## Outward shift of the neighbours and defect formation energy of point defects in crystals that contain tin

For this exercise we computed the outward shift of the neighbours and defect formation energy of 13 point defects in crystals that contain tin with r2SCAN, using the unnamed plane-wave code, and collected the results in the following table.

```
crystal     crystal structure                                                             defect  mean outward shift of neighbours (Å)  defect formation energy (eV)
SnPb5Se2S4               Cmmm                         Se vacancy (site 1 of 2), cell of 23 atoms                                -0.100                          2.31
Si4SnC5                 I-4m2                   Si-on-C antisite (site 3 of 3), cell of 50 atoms                                 0.254                          3.29
SiGeSn2                  P3m1        Ge-on-Si antisite (next to 1 Ge and 3 Sn), cell of 32 atoms                                 0.033                         -0.18
Mg2SnS3                  Immm                          S vacancy (site 1 of 2), cell of 29 atoms                                 0.034                          3.10
Sn3Te2S                 P-3m1                                 Te-on-S antisite, cell of 24 atoms                                 0.139                          0.43
Pd5GeSn                P4/mmm                                Pd-on-Sn antisite, cell of 28 atoms                                -0.014                          1.95
SiGe2SnO8                  P1                          O vacancy (site 7 of 8), cell of 35 atoms                                -0.109                          3.64
Y4Sn3                   I-43d                                        Y vacancy, cell of 27 atoms                                -0.055                          3.21
Ge5SnN8                    Pm                          N vacancy (site 4 of 8), cell of 27 atoms                                -0.068                          2.87
Hf3SnSe2S6                  –  Se-on-S antisite (next to 2 Hf and 1 Sn), sheet, cell of 36 atoms                                 0.014                          0.32
Cu2HgSnSe4              I-42m                                Se-on-Sn antisite, cell of 32 atoms                                 0.041                          2.39
SnSiO4                P-42_1m                                Sn-on-Si antisite, cell of 24 atoms                                 0.171                          3.50
Si3SnO8                  C2/m                O vacancy (next to 2 Si and 1 Sn), cell of 47 atoms                                -0.060                          5.06
```

Of all the crystals here, the Si-on-C antisite in Si4SnC5 has the largest outward shift of the neighbours (0.254 Å), while the O vacancy in SiGe2SnO8 has the smallest (-0.109 Å). For this set of crystals, the outward shift of the neighbours neither rises nor falls in any recognisable way with the defect formation energy. We treat every defect as neutral and compute its energy for atoms exchanged with the pure elements.